Computed effective electron mass and minimum direct gap of crystals of space group C2/m

Calculated values (PBE, SIESTA) of the effective electron mass and minimum direct gap are listed for 6 crystals of space group C2/m. The geometries used here come from a relaxation with PBEsol. The mean atomic mass is not a calculated result. It follows from the formula.

| crystal | electron mass (mₑ) | mean atomic mass (u) | minimum direct gap (eV) |
|---|---|---|---|
| YGaInN3 | 0.11 | 52.58 | 0.89 |
| GeSnO4 | 0.42 | 42.56 | 2.18 |
| YSc2In2N5 | 0.47 | 47.85 | 1.50 |
| Sc3Ga2N5 | 0.48 | 34.43 | 1.51 |
| LaMg2TaO6 | 0.58 | 46.45 | 3.27 |
| Sr2ZrHfO6 | 0.61 | 54.09 | 3.88 |

- The minimum direct gap tends to be larger where the effective electron mass is larger.
- This does not hold for YSc2In2N5 and GeSnO4. The effective electron mass of YSc2In2N5, 0.47 mₑ, exceeds the 0.42 mₑ of GeSnO4, but the minimum direct gap of YSc2In2N5 is smaller: 1.50 eV against 2.18 eV.
- For the 3 crystals that contain oxygen, the effective electron mass averages 0.54 mₑ. For the remaining crystals it averages 0.35 mₑ.
- The effective electron mass is largest for Sr2ZrHfO6 (0.61 mₑ) and smallest for YGaInN3 (0.11 mₑ).